Table of band gap and surface energy for films with (110) faces that contain fluorine

Here are 9 films with (110) faces that contain fluorine. For each I give the band gap and surface energy as I calculated them at the PBEsol level with Quantum ESPRESSO 7.5.

| crystal | crystal structure | film | band gap (eV) | surface energy (J/m²) |
|---|---|---|---|---|
| LiF(110) | rock salt | 21.3 Å | 6.17 | 0.834 |
| SrGeF6(110) | Fm-3m | 5.9 Å | 5.51 | 0.476 |
| KF(110) | rock salt | 7.5 Å | 4.75 | 0.418 |
| CsKF2(110) | P4/mmm | 8.6 Å | 4.47 | 0.101 |
| Sn2IF3(110) | Cmcm | 12.2 Å | 2.64 | 0.174 |
| CsBrF(110) | I4/mmm | 12.1 Å | 2.60 | 0.087 |
| Cs2InAgF6(110) | Fm-3m | 12.7 Å | 2.07 | 0.303 |
| Cs2NiF6(110) | Fm-3m | 9.4 Å | 1.47 | 0.165 |
| Na3Cu2F5(110) | I4/mmm | 9.5 Å | 0.60 | 0.053 |

The band gap ranges from 0.60 eV for Na3Cu2F5(110) up to 6.17 eV for LiF(110). I see a general trend: a higher surface energy usually comes with a larger band gap. One case that goes against this is Cs2InAgF6(110) and CsKF2(110): Cs2InAgF6(110) has the higher surface energy of the two (0.303 J/m² against 0.101 J/m²), yet its band gap of 2.07 eV is smaller than the 4.47 eV of CsKF2(110).